## Fermi velocity, density of states near the Fermi level and volume per atom of crystals that contain boron

The table lists the Fermi velocity, density of states near the Fermi level and volume per atom of 9 crystals that contain boron, calculated with PBEsol in VASP.

| crystal | mean Fermi velocity (×10⁵ m/s) | DOS within 0.2 eV of the Fermi level (states/eV per atom) | volume per atom (Å³) |
|---|---|---|---|
| Be2B (antifluorite) | 9.63 | 0.25 | 7.885 |
| MoBC (P-6m2) | 5.61 | 0.49 | 8.420 |
| WB2 (P6/mmm) | 7.45 | 0.45 | 8.693 |
| PtB (NiAs type) | 5.47 | 0.48 | 10.845 |
| NbWB2 (Amm2) | 5.97 | 0.37 | 10.691 |
| VCrB2 (Amm2) | 3.48 | 0.55 | 8.486 |
| TiTaB2 (R-3m) | 6.73 | 0.35 | 11.576 |
| TiB (rock salt) | 5.78 | 0.60 | 11.317 |
| LiBTeO (Pmm2) | 8.22 | 0.21 | 14.392 |

A higher Fermi velocity tends to come with a lower density of states near the Fermi level. The trend does not always hold. TiB has a higher Fermi velocity than PtB (5.78 ×10⁵ m/s against 5.47 ×10⁵ m/s), yet its density of states near the Fermi level is higher: 0.60 states/eV per atom compared with 0.48 states/eV per atom. TiB has the highest density of states near the Fermi level in the table (0.60 states/eV per atom), and LiBTeO has the lowest density of states near the Fermi level (0.21 states/eV per atom).